Crystals that contain potassium compared by band gap and effective hole mass

Below are band gap and effective hole mass of 7 crystals that contain potassium, calculated with optB88-vdW using CP2K. The structures were relaxed with r2SCAN beforehand. The mean atomic mass needs no calculation, just the formula.

```
crystal,mean atomic mass (u),band gap (eV),hole mass (mₑ)
K6Au2Si3Ge5 (Pm),67,0.635,0.5
K6Au2Si5Ge3 (Pm),62,0.796,0.7
K3AuSi3Ge (Pmn2_1),59,0.833,0.5
K3AuSi4 (Pmmn),53,0.791,0.7
K3Sb2Cl9 (P321),49,2.438,0.9
Rb2KInF6 (Fm-3m),44,5.488,2.2
Rb2KAsF6 (Fm-3m),40,4.662,2.0
```

Rb2KInF6 has the largest band gap (5.488 eV), K6Au2Si3Ge5 the smallest (0.635 eV). A higher mean atomic mass usually goes with a smaller band gap. K6Au2Si5Ge3 breaks the pattern relative to K3AuSi4, with a higher mean atomic mass (62 u vs 53 u) but a larger band gap (0.796 eV vs 0.791 eV). Mean band gap: 0.764 eV for the 4 crystals that contain silicon, 4.196 eV for the others.